# Computed minimum direct gaps in crystals that contain aluminium

For 8 crystals that contain aluminium, we collect here the minimum direct gaps as obtained from PBE calculations carried out in Elk. The crystal structures entering these calculations had been relaxed with r2SCAN in a prior step. Note that the mean atomic mass is determined by the composition, not by the calculations.

```
crystal             minimum direct gap (eV)  mean atomic mass (u)
AlBiO3 (R3m)                            3.0                    57
ZrAl2PbO6 (P4/mmm)                      2.7                    45
AlP (wurtzite)                          2.4                    29
AlAs (zinc blende)                      2.0                    51
Al4As3P (I-42m)                         1.5                    45
AlIn2P3 (Imm2)                          1.3                    58
AlIn3P4 (P-43m)                         1.2                    62
Al2SbAs (P-4m2)                         0.7                    63
```

In most cases, a crystal with a larger minimum direct gap than another has a lower mean atomic mass. An example of an exception is provided by AlBiO3 and Al4As3P. The minimum direct gap is larger for AlBiO3 (3.0 eV) than for Al4As3P (1.5 eV), but the mean atomic mass is higher for AlBiO3, at 57 u against 45 u.